The table below lists 9 films with (001) faces that contain silicon with their work function, surface energy and density of states near the Fermi level, all calculated with PBEsol in VASP.

| crystal | crystal structure | film | work function (eV) | surface energy (J/m²) | DOS within 0.2 eV of the Fermi level (states/eV per atom) |
|---|---|---|---|---|---|
| NbIrSi(001) | Pnma | 7.3 Å | 4.531 | 3.060 | 0.753 |
| TiSi(001) | Pnma | 7.4 Å | 4.118 | 2.702 | 1.038 |
| HfSi(001) | Pnma | 13.0 Å | 4.104 | 2.618 | 0.609 |
| CrCoSi2(001) | P2_1 | 4.5 Å | 4.139 | 2.488 | 0.740 |
| Ta3Si2Ge4(001) | C222 | 6.7 Å | 4.294 | 2.031 | 0.983 |
| CoNiSi4(001) | C2/m | 12.9 Å | 5.053 | 2.023 | 0.363 |
| HfTiSi4(001) | C2/m | 12.8 Å | 4.751 | 1.715 | 0.328 |
| WSiGe(001) | C2/m | 6.0 Å | 4.874 | 1.688 | 0.642 |
| CoNi2Si6(001) | Immm | 22.6 Å | 4.872 | 1.554 | 0.162 |

The extremes of the work function are CoNiSi4(001) at 5.053 eV and HfSi(001) at 4.104 eV. There is a tendency for the work function to be smaller where the surface energy is higher. An exception to this is NbIrSi(001) compared with HfSi(001). Its surface energy is higher (3.060 J/m² against 2.618 J/m²), and still its work function (4.531 eV) is larger than that of HfSi(001) (4.104 eV).